The table below lists the minimum optical phonon frequency, minimum direct gap, volume per atom and maximum zone-centre phonon frequency without LO shift of 8 crystals with the antifluorite structure, all of which I calculated with PBEsol in Quantum ESPRESSO 7.5.

| crystal | min. optical phonon at Γ (cm⁻¹) | minimum direct gap (eV) | volume per atom (Å³) | max. phonon at Γ, no LO shift (cm⁻¹) |
|---|---|---|---|---|
| Ca2Si | 192 | 0.469 | 29.70 | 222 |
| Na2Te | 137 | 2.006 | 31.82 | 156 |
| K2Te | 107 | 2.253 | 43.69 | 112 |
| Li2S | 335 | 4.212 | 15.07 | 385 |
| Rb2O | 106 | 2.212 | 24.94 | 174 |
| Ca2Pb | 128 | 0.679 | 35.48 | 169 |
| Rb2Te | 72 | 2.142 | 49.94 | 83 |
| Ca2C | 225 | 0.164 | 19.91 | 253 |

I find the largest volume per atom for Rb2Te and the smallest for Li2S, at 49.94 Å³ and 15.07 Å³ respectively. On the whole, the volume per atom is smaller where the maximum zone-centre phonon frequency without LO shift is higher. Ca2Si has a higher maximum zone-centre phonon frequency without LO shift than Rb2O (222 cm⁻¹ against 174 cm⁻¹), yet its volume per atom is larger: 29.70 Å³ against 24.94 Å³. The 3 crystals that contain tellurium have a mean volume per atom of 41.82 Å³. The others average 25.02 Å³. In the series Na2Te 31.82 Å³, K2Te 43.69 Å³, Rb2Te 49.94 Å³ a single element is replaced by the next one down its group each time, and each replacement raises the volume per atom.